## Surface energy and work function in a set of films with (100) faces

Using SIESTA 5.4.2 with PBE, the surface energy and work function of 9 films with (100) faces were calculated, and they are listed in the following table.

| crystal | crystal structure | film | surface energy (J/m²) | work function (eV) |
|---|---|---|---|---|
| ReW4(100) | C2/m | 6.5 Å | 3.8 | 4.08 |
| Pt2SiGe(100) | Pmn2_1 | 3.7 Å | 1.0 | 4.83 |
| ZrNiSi2(100) | Pmn2_1 | 7.7 Å | 1.4 | 3.83 |
| Ti2CoNiSi2(100) | Pmn2_1 | 3.7 Å | 2.4 | 4.28 |
| AlCoAg(100) | I4mm | 4.4 Å | 1.9 | 3.69 |
| CoGe(100) | C2/m | 17.4 Å | 1.8 | 4.17 |
| La4BiSb(100) | I4mm | 9.4 Å | 0.9 | 2.03 |
| ZrVSi(100) | P4/nmm | 9.2 Å | 2.6 | 3.46 |
| W2Mo(100) | C2/m | 19.1 Å | 3.8 | 3.37 |

No clear connection between the surface energy and the work function can be seen in this table.